**Calculated values of mean nearest-neighbour distance, band gap and elastic constant C12 for crystals that contain zinc**

We calculated the mean nearest-neighbour distance, band gap and elastic constant C12 of 7 crystals that contain zinc with PBE+D3(BJ), using VASP, and collect the results in the table below.

| crystal | mean nearest-neighbour distance (Å) | band gap (eV) | C12 (GPa) |
|---|---|---|---|
| Zn2PCl (P3m1) | 2.3372 | 0.00 | 57.5 |
| Zn2PBr (P3m1) | 2.3653 | 0.00 | 48.2 |
| ZnCdAsI (P3m1) | 2.5978 | 0.21 | 32.2 |
| ZnHgS2 (P3m1) | 2.3866 | 0.45 | 48.8 |
| Zn3Te2Se (P3m1) | 2.5419 | 0.64 | 36.5 |
| Zn2PI (P3m1) | 2.4069 | 0.81 | 39.0 |
| ZnCl2 (R-3m) | 2.4690 | 4.21 | 30.6 |

For the majority of entries, a crystal whose mean nearest-neighbour distance is larger than that of another has a lower elastic constant C12. Comparing ZnCdAsI and ZnCl2 shows a deviation from this behaviour, since ZnCdAsI combines a larger mean nearest-neighbour distance (2.5978 Å against 2.4690 Å) with an elastic constant C12 that is higher (32.2 GPa against 30.6 GPa). The highest elastic constant C12 in the table belongs to Zn2PCl (57.5 GPa) and the lowest elastic constant C12 to ZnCl2 (30.6 GPa). It is well established that PBE+D3(BJ) tends to give band gaps smaller than those measured.